Films with (11-20) faces, mean nearest-neighbour distance, band gap and electron affinity

The table gives mean nearest-neighbour distance, band gap and electron affinity for 12 films with (11-20) faces, calculated with r2SCAN in the unnamed plane-wave code.

| crystal | crystal structure | film | mean nearest-neighbour distance (Å) | band gap (eV) | electron affinity (eV) |
|---|---|---|---|---|---|
| Mg4Se3S(11-20) | P-6m2 | 8.9 Å | 2.52 | 2.92 | 2.8 |
| MgZnSe2(11-20) | R3m | 12.4 Å | 2.45 | 2.68 | 3.5 |
| In4CdSb4S(11-20) | R3m | 4.5 Å | 2.69 | 1.48 | 3.6 |
| MgZnO2(11-20) | P3m1 | 9.9 Å | 1.93 | 2.60 | 3.2 |
| CaClF(11-20) | P6_3/mmc | 9.8 Å | 2.43 | 5.74 | 1.0 |
| NaCrS2(11-20) | R-3m | 8.8 Å | 2.46 | 0.49 | 4.0 |
| ZnMoN2(11-20) | P6_3/mmc | 5.8 Å | 1.91 | 0.23 | 3.8 |
| Si3Ge2SnC2(11-20) | P3m1 | 9.0 Å | 2.08 | 0.24 | 4.7 |
| K2ZnCdBi2(11-20) | P-6m2 | 7.2 Å | 2.97 | 0.50 | 3.4 |
| In5Sb2AsP2(11-20) | R3m | 6.5 Å | 2.63 | 0.70 | 4.4 |
| MgO(11-20) | wurtzite | 5.0 Å | 1.92 | 3.38 | 2.2 |
| Al2O3(11-20) | R-3 | 7.2 Å | 1.80 | 4.34 | 3.2 |

Crystals with a larger band gap mostly have a smaller electron affinity. An exception is In4CdSb4S(11-20). Its band gap, 1.48 eV, is larger than that of K2ZnCdBi2(11-20), 0.50 eV, but its electron affinity, 3.6 eV, is larger than the 3.4 eV of K2ZnCdBi2(11-20). The tendency likewise fails for In5Sb2AsP2(11-20) against ZnMoN2(11-20): a larger band gap (0.70 eV against 0.23 eV) goes with a larger electron affinity (4.4 eV against 3.8 eV).